**Mean nearest-neighbour distance and formation energy of crystals of space group C2/m**

Calculated mean nearest-neighbour distance and formation energy for 9 crystals of space group C2/m (PBE+D3(BJ), VASP 6.6.1). The mean atomic mass is not a calculated result but follows from the formula.

| crystal | mean nearest-neighbour distance (Å) | mean atomic mass (u) | formation energy (eV/atom) |
|---|---|---|---|
| P2Se3 | 2.38 | 59.8 | -0.005 |
| MgHgSe10 | 2.46 | 84.6 | -0.034 |
| Sb4Se3S3 | 2.73 | 82.0 | -0.299 |
| Sc2Bi2As3Cl3 | 2.66 | 83.9 | -0.979 |
| Sc2Bi2As3I3 | 2.80 | 111.3 | -0.776 |
| MgHgTe10 | 2.84 | 125.1 | -0.022 |
| Bi4Sb2Te9 | 3.06 | 148.5 | -0.195 |
| MgHgS10 | 2.16 | 45.5 | -0.117 |
| Bi4Te3S3 | 2.86 | 131.5 | -0.298 |

Bi4Sb2Te9 has the largest mean nearest-neighbour distance, at 3.06 Å. MgHgS10 has the smallest, at 2.16 Å. On the whole, crystals with a higher mean atomic mass also have a larger mean nearest-neighbour distance, though not without exception. The trend fails for MgHgSe10 and Sb4Se3S3. Although the mean atomic mass of MgHgSe10 is higher (84.6 u, against 82.0 u), its mean nearest-neighbour distance is smaller, at 2.46 Å against 2.73 Å.